Crystals that contain oxygen: band gap, density, formation energy and mean nearest-neighbour distance

This table covers 13 crystals that contain oxygen. It shows band gap, density, formation energy and mean nearest-neighbour distance. Each value is a PBEsol result from Quantum ESPRESSO 7.5.

| crystal | structure | band gap (eV) | density (g/cm³) | formation energy (eV/atom) | mean nearest-neighbour distance (Å) |
|---|---|---|---|---|---|
| Li2TiO3 | Immm | 2.1 | 3.6 | -2.72 | 1.97 |
| Ba3Ta2O8 | R-3m | 4.5 | 6.7 | -3.01 | 2.03 |
| LaFeAsO | P4/nmm | 0.0 | 7.1 | -1.84 | 2.32 |
| NbO2 | C2/m | 0.0 | 5.2 | -2.60 | 1.93 |
| LaCuO3 | cubic perovskite | 0.0 | 7.5 | -2.08 | 2.07 |
| CaHfAl2O6 | R32 | 4.0 | 6.3 | -3.17 | 1.93 |
| NbAlO4 | I-4m2 | 1.8 | 4.5 | -2.83 | 1.93 |
| Au2MoO4 | spinel | 0.3 | 9.1 | -0.69 | 1.98 |
| La2WO6 | I-42m | 4.1 | 6.3 | -2.97 | 2.06 |
| Ta2Pb2O7 | Fd-3m | 1.6 | 9.7 | -2.31 | 2.08 |
| SiPbO3 | cubic perovskite | 1.6 | 9.3 | -1.94 | 2.01 |
| SrCaPb2O6 | P4/mmm | 0.0 | 7.1 | -1.61 | 2.27 |
| NbO2 | Pbca | 0.0 | 6.5 | -2.60 | 2.05 |

Density and formation energy tend to move together. Where the density is higher, the formation energy is mostly higher. Ba3Ta2O8 goes against this. Its density is higher than that of NbO2 (C2/m), 6.7 g/cm³ against 5.2 g/cm³. Yet its formation energy is lower: -3.01 eV/atom against -2.60 eV/atom.